Here are 9 crystals that contain oxygen. We calculated their band gaps with revTPSS, using VASP 6.6.1. One thing to know: the crystal structures came from an earlier relaxation with PBEsol. Everything is calculated except the mean atomic mass. That one you read off the formula. These results say nothing about whether the crystals can be made. Some of them have only been proposed on paper.

```
crystal,band gap (eV),mean atomic mass (u)
SrCaZr2O6 (P4/mmm),3.46,40.61
ZrHfTi2O8 (P422),3.10,41.12
ZrHfTi2O8 (Pm),2.95,41.12
TiO2 (Pbcn),2.76,26.62
MgZnO2 (Pmn2_1),1.75,30.42
Sr2ZrNbO6 (P4/m),0.00,45.54
Ti6O (P-31m),0.00,43.31
NaLaTaRuO6 (F-43m),0.00,53.99
SrGe2PbO6 (P4/mmm),0.00,53.61
```

Put the mean atomic mass next to the band gap. Mostly, when one goes up, the other goes down. The trend isn't perfect. Compare ZrHfTi2O8 (P422) with MgZnO2. Mean atomic mass: 41.12 u and 30.42 u. Band gap: 3.10 eV and 1.75 eV. So ZrHfTi2O8 (P422) has the higher mean atomic mass, but its band gap is larger. Split the table. The 4 crystals that contain zirconium have a mean band gap of 2.38 eV. The others have 0.90 eV.